### Poisson's ratios of crystals of space group Pm

PET-MAD-S 1.6 calculations in UPET 0.3.1 gave the Poisson's ratios listed here for 12 crystals of space group Pm. Mean atomic mass is fixed by the formula and is not a result of the calculations.

| crystal | mean atomic mass (u) | Poisson's ratio |
|---|---|---|
| Zr3TiN2 | 58.26 | 0.28 |
| Ga6Sb3As2P | 80.37 | 0.24 |
| YScAl4N6 | 27.15 | 0.22 |
| Si4GeSnPbC5 | 47.58 | 0.23 |
| Al2In2BiAs3 | 89.67 | 0.28 |
| ZrTiPt2Si4 | 80.20 | 0.32 |
| Si5Sn7 | 80.95 | 0.27 |
| Ga3SbN4 | 48.37 | 0.32 |
| TaNbC2 | 74.47 | 0.27 |
| HfSiGe3SnN8 | 46.80 | 0.35 |
| Pd3PtSi3Ge | 83.90 | 0.31 |
| Pt2Te2SeS | 126.07 | 0.25 |

The highest Poisson's ratio belongs to HfSiGe3SnN8 at 0.35, the lowest Poisson's ratio to YScAl4N6 at 0.22. No clear trend connects mean atomic mass with Poisson's ratio in this table. Si4GeSnPbC5 and HfSiGe3SnN8 have nearly the same mean atomic mass (47.58 u and 46.80 u) but clearly different Poisson's ratio: 0.23 against 0.35.